Band gap and formation energy for a set of crystals of space group Cc

Listed below are 8 crystals of space group Cc with their band gap and formation energy. These are calculated values, obtained with rev-vdW-DF2 in Quantum ESPRESSO.

| crystal | band gap (eV) | formation energy (eV/atom) |
|---|---|---|
| GeSnS2 | 1.0 | -0.472 |
| WMoSe4 | 0.9 | -0.641 |
| WMoS4 | 0.9 | -1.013 |
| Ge2SeS | 0.9 | -0.319 |
| Hg4Se3S | 0.8 | -0.153 |
| WMoTe4 | 0.8 | -0.143 |
| Ge4Se3S | 0.8 | -0.294 |
| Ge3SnSe4 | 0.7 | -0.304 |

Of the crystals in the table, WMoTe4 has the highest formation energy, at -0.143 eV/atom, and WMoS4 has the lowest formation energy, at -1.013 eV/atom. There is a general tendency for the band gap to be smaller where the formation energy is higher. For GeSnS2 and WMoS4 the tendency is reversed. The formation energy is -0.472 eV/atom for GeSnS2 and -1.013 eV/atom for WMoS4, while the band gap is 1.0 eV and 0.9 eV, so that the band gap of GeSnS2 is larger despite its higher formation energy.